The volume per atom and density of crystals of two elements

Using VASP with PBE+TS, the volume per atom and density were calculated for 8 crystals of two elements, and the table below gives the values. The mean atomic mass in the table is not a result of the calculations but follows from the formula.

| crystal | structure | mean atomic mass (u) | volume per atom (Å³) | density (g/cm³) |
|---|---|---|---|---|
| PtS2 | CdI2 type | 86.40 | 18.06 | 7.9 |
| HgSe | zinc blende | 139.78 | 29.58 | 7.8 |
| HgS | zinc blende | 116.33 | 26.11 | 7.4 |
| TaS2 | P6_3/mmc | 81.69 | 18.47 | 7.3 |
| TiC | WC type | 29.94 | 10.34 | 4.8 |
| BaS | rock salt | 84.70 | 33.79 | 4.2 |
| ScAl3 | Cu3Au type | 31.48 | 15.76 | 3.3 |
| ScF3 | ReO3 type | 25.49 | 16.74 | 2.5 |

Among these crystals, the largest volume per atom belongs to BaS (33.79 Å³) and the smallest volume per atom to TiC (10.34 Å³). In most cases, a crystal with a larger volume per atom also has a higher mean atomic mass. For BaS and HgS the tendency does not hold. With 33.79 Å³, the volume per atom of BaS is larger than the 26.11 Å³ of HgS, yet its mean atomic mass, 84.70 u, is lower than 116.33 u.